Crystals of four elements: volume per atom, band gap and formation energy

Take 12 crystals of four elements. Their volume per atom, band gap and formation energy were worked out with MS2 in GPAW, and that is what the table shows. We didn't calculate the mean atomic mass. You can read it off the chemical formula.

| crystal | structure | volume per atom (Å³) | band gap (eV) | mean atomic mass (u) | formation energy (eV/atom) |
|---|---|---|---|---|---|
| BaSrHf2O6 | Fm-3m | 14.3 | 3.91 | 67.8 | −3.381 |
| Li2ScAsS4 | C2/m | 17.8 | 1.87 | 32.7 | −1.294 |
| AlGaAg2S4 | I-4 | 21.5 | 1.80 | 55.1 | −0.653 |
| Al2GaAsP2 | Imm2 | 21.3 | 1.76 | 43.4 | −0.605 |
| TiAg2WO6 | R3 | 11.6 | 1.68 | 54.3 | −1.716 |
| YBe2N2Cl | P-6m2 | 11.7 | 1.34 | 28.4 | −1.039 |
| ScAl2GaN4 | P4mm | 9.5 | 1.14 | 28.1 | −1.117 |
| GaIn2AsP2 | Imm2 | 24.7 | 0.94 | 72.7 | −0.281 |
| Al4SeCN2 | I-42m | 13.2 | 0.68 | 28.4 | −0.788 |
| Hg4TeSeS2 | Cm | 28.9 | 0.00 | 134.1 | −0.164 |
| BaScGeH | P-6m2 | 22.7 | 0.00 | 64.0 | −0.607 |
| Na2InAuP2 | P-4m2 | 20.8 | 0.00 | 70.0 | −0.247 |

Of all the crystals here, the volume per atom is largest for Hg4TeSeS2 (28.9 Å³) and smallest for ScAl2GaN4 (9.5 Å³). There is a tendency here: where the volume per atom is larger, the mean atomic mass is usually higher too. The tendency does not hold for every pair. Al2GaAsP2 has the larger volume per atom (21.3 Å³ against 14.3 Å³ for BaSrHf2O6), yet its mean atomic mass of 43.4 u is lower than that of BaSrHf2O6, at 67.8 u. Averaged over the 3 crystals that contain nitrogen, the volume per atom is 11.5 Å³. For the remaining ones it is 20.4 Å³.